## How crystals that contain oxygen compare in volume per atom and density

SevenNet calculations at the SevenNet-l3i5 level supplied the volume per atom and density of the 14 crystals that contain oxygen collected here. One column stands apart: the mean atomic mass follows from the composition, not from the calculations.

\begin{tabular}{lrrr}
\hline
crystal & mean atomic mass (u) & volume per atom (Å³) & density (g/cm³) \\
\hline
Zn4Se3O (P-43m) & 64.30 & 20.443 & 5.223 \\
La2YAg3O6 (C2/m) & 65.53 & 18.882 & 5.763 \\
Sr3HfSnO7 (I4mm) & 56.00 & 14.878 & 6.251 \\
ZnCdO2 (Pmn2\_1) & 52.45 & 14.500 & 6.006 \\
InCuO2 (R3m) & 52.59 & 14.265 & 6.122 \\
CdSnO3 (R-3) & 55.82 & 13.613 & 6.810 \\
Zr7HfO16 (P1) & 44.71 & 12.178 & 6.097 \\
Lu2AlGaO6 (Cm) & 54.26 & 12.030 & 7.490 \\
TiAlBi2O6 (C2/m) & 58.88 & 11.918 & 8.204 \\
LuPO4 (I4\_1/amd) & 44.99 & 11.593 & 6.444 \\
Sc3AlO6 (R32) & 25.78 & 11.117 & 3.851 \\
Li4YNbO6 (C2) & 25.46 & 10.589 & 3.993 \\
Ti3GeO8 (Cmmm) & 28.69 & 10.466 & 4.551 \\
TiZn2SiO6 (P4/mmm) & 30.27 & 10.011 & 5.021 \\
\hline
\end{tabular}

In most rows, mean atomic mass and volume per atom move together: a higher mean atomic mass usually comes with a larger volume per atom. TiAlBi2O6 and ZnCdO2 do not fit the pattern. The mean atomic mass of TiAlBi2O6, 58.88 u, is higher than that of ZnCdO2, 52.45 u, but its volume per atom is smaller: 11.918 Å³ versus 14.500 Å³. Splitting the table helps: the 3 entries that contain titanium average 10.798 Å³ in volume per atom, the remaining ones 14.008 Å³.